**On the maximum shift of a host atom and defect formation energy of point defects in crystals that contain zinc**

The following table gives the maximum shift of a host atom and defect formation energy of 16 point defects in crystals that contain zinc. Every value in it was calculated with PET-OMat-S in UPET.

```
crystal      crystal structure                                                                      defect  max. shift of a host atom (Å)  defect formation energy (eV)
ZnTe                     I-4m2  Zn-on-Te antisite, −1% biaxial strain in the (001) plane, cell of 32 atoms                           0.82                         4.083
MgZn2CdO4                   Pm                                           Mg interstitial, cell of 33 atoms                           1.17                        -0.990
Zn2SeS                    P3m1                                  Zn vacancy (site 2 of 6), cell of 35 atoms                           0.10                         3.600
Ca2ZnN2                 I4/mmm                                                 N vacancy, cell of 24 atoms                           0.21                         1.313
ZnCr2Se4                spinel                                                Se vacancy, cell of 27 atoms                           0.66                         2.755
Zn4SeS3                   Amm2                         Zn vacancy (next to 2 S and 2 Se), cell of 47 atoms                           0.28                         3.055
ZnSiN2                    P3m1                                           Cu interstitial, cell of 37 atoms                           2.03                         2.332
ZnNi                    P4/mmm  Ni-on-Zn antisite, +3% biaxial strain in the (001) plane, cell of 32 atoms                           0.05                         1.118
ZnRuB4                    Pmm2                                            H interstitial, cell of 25 atoms                           0.09                         0.636
CaZn2P2                  P-3m1                                         Ca-on-Zn antisite, cell of 30 atoms                           0.18                        -0.331
Zn2Pt             antifluorite                                                Zn vacancy, cell of 23 atoms                           0.03                         1.670
Ca3Zn2Cu2P4              P-3m1                                            H interstitial, cell of 45 atoms                           0.23                         0.621
ZnCdSeS                   P3m1                  Cd-on-Zn antisite (next to 1 S and 3 Se), cell of 32 atoms                           0.14                         0.315
Sc2ZnS4                 spinel                                           Sc interstitial, cell of 29 atoms                           0.37                        -1.001
Zn6Se5S                     Cm                            S-on-Zn antisite (site 3 of 6), cell of 24 atoms                           0.24                         3.468
Zn3Te2Se                  P3m1                           Te-on-Se antisite (site 2 of 2), cell of 36 atoms                           0.15                         0.358
```

In this set, the maximum shift of a host atom and the defect formation energy appear to vary independently of each other. I treat all defects as neutral, with energies referred to atoms exchanged with the pure elements.